Effective electron mass and band gap across crystals that contain tin

Tabulated are calculated effective electron mass and band gap (PBE, GPAW) for 9 crystals that contain tin. Geometries come from an earlier relaxation with PBE+D3(BJ). The mean atomic mass requires no calculation beyond the formula.

| crystal | electron mass (mₑ) | mean atomic mass (u) | band gap (eV) |
|---|---|---|---|
| MoSnTeO8 (P3m1) | 0.5 | 43 | 1.536 |
| Sn3SeS5 (R3) | 0.4 | 66 | 1.048 |
| ZrHfSnS6 (P3m1) | 0.5 | 65 | 0.735 |
| PtSnS4 (P3m1) | 0.5 | 74 | 0.707 |
| PtSnS4 (P2/m) | 0.5 | 74 | 0.686 |
| Sn4Se5S3 (Cm) | 0.4 | 80 | 0.653 |
| Sn3Se4S2 (R3) | 0.3 | 82 | 0.603 |
| PtSnS4 (P-3m1) | 0.4 | 74 | 0.582 |
| Sn3Se4S2 (C2/m) | 0.3 | 82 | 0.576 |

The band gap is largest for MoSnTeO8, at 1.536 eV, and smallest for Sn3Se4S2 (C2/m), at 0.576 eV. A larger band gap tends to go with a lower mean atomic mass. The trend does not hold for Sn4Se5S3 and PtSnS4 (P-3m1): with a larger band gap (0.653 eV against 0.582 eV), Sn4Se5S3 has a higher mean atomic mass (80 u against 74 u).